Calculations with HSE06@PBE in GPAW gave the ionisation energy and electron affinity of 11 films with (001) faces that contain oxygen shown in the table. Structure relaxation was carried out with PBEsol prior to the calculations reported here.

| crystal | crystal structure | film | ionisation energy (eV) | electron affinity (eV) |
|---|---|---|---|---|
| Zr3Si3Se4O8(001) | – | 8 Å, Se at the surface | 5.0 | 3.784 |
| BaLa2HfO6(001) | – | 9 Å, La at the surface | 5.1 | 0.873 |
| CaMgO4(001) | P2_1/c | 10.3 Å | 6.0 | 1.021 |
| MgO(001) | – | 8 Å, Mg at the surface | 6.5 | 1.382 |
| CsCNO(001) | Pnma | 11.2 Å | 6.6 | 0.961 |
| ZrO2(001) | I4_1/amd | 5.3 Å | 7.1 | 1.533 |
| Zr3Sn2O10(001) | – | 8 Å, Sn at the surface | 7.4 | 4.144 |
| Zr3Hf3S4O8(001) | – | 8 Å, S at the surface | 7.6 | 4.224 |
| AlGaO3(001) | C2/m | 5.6 Å | 8.0 | 4.104 |
| NbGaO4(001) | C2/m | 6.3 Å | 8.1 | 2.512 |
| SnO2(001) | P4_2/mnm | 6.4 Å | 8.3 | 5.856 |

Electron affinity and ionisation energy tend to rise together across the table. Zr3Si3Se4O8(001) departs from the tendency relative to CsCNO(001): electron affinity 3.784 eV against 0.961 eV, ionisation energy 5.0 eV against 6.6 eV. Its ionisation energy is thus lower although its electron affinity is larger. The largest electron affinity in the table is that of SnO2(001) (5.856 eV), the smallest that of BaLa2HfO6(001) (0.873 eV).